Crystals of three elements compared by bulk modulus and band gap

This table gives the bulk modulus and band gap of 12 crystals of three elements. The figures were calculated, using PBEsol+D3(BJ) within the unnamed code. We include the mean atomic mass for comparison, but it is derived from the formula rather than from the calculations.

| crystal | structure | mean atomic mass (u) | bulk modulus (GPa) | band gap (eV) |
|---|---|---|---|---|
| MgO2H2 | P-3m1 | 11.66 | 63 | 4.59 |
| MgCO3 | R-3c | 16.86 | 111 | 5.05 |
| KMgF3 | cubic perovskite | 24.08 | 77 | 7.32 |
| ZnAl2O4 | spinel | 26.19 | 209 | 4.10 |
| KZnF3 | cubic perovskite | 32.29 | 84 | 3.77 |
| CdAl2O4 | spinel | 32.91 | 194 | 2.84 |
| GeNi2O4 | spinel | 36.29 | 219 | 0.62 |
| CsCaF3 | cubic perovskite | 46.00 | 57 | 7.27 |
| CuInS2 | chalcopyrite | 60.62 | 83 | 0.08 |
| Bi4Ge3O12 | I-43d | 65.57 | 62 | 3.63 |
| CsPbF3 | cubic perovskite | 79.42 | 47 | 2.51 |
| CsPbI3 | cubic perovskite | 144.16 | 20 | 1.02 |

The mean atomic mass and the band gap tend to move in opposite directions: a higher mean atomic mass mostly goes with a smaller band gap. The trend does not hold for CsCaF3 and ZnAl2O4. Although the mean atomic mass of CsCaF3 is higher (46.00 u against 26.19 u), its band gap of 7.27 eV is larger than the 4.10 eV of ZnAl2O4. For the band gap, the extremes are KMgF3 (7.32 eV) and CuInS2 (0.08 eV), the former being the largest and the latter the smallest. The mean band gap is 5.65 eV among the 3 crystals that contain magnesium and 2.87 eV among those that do not.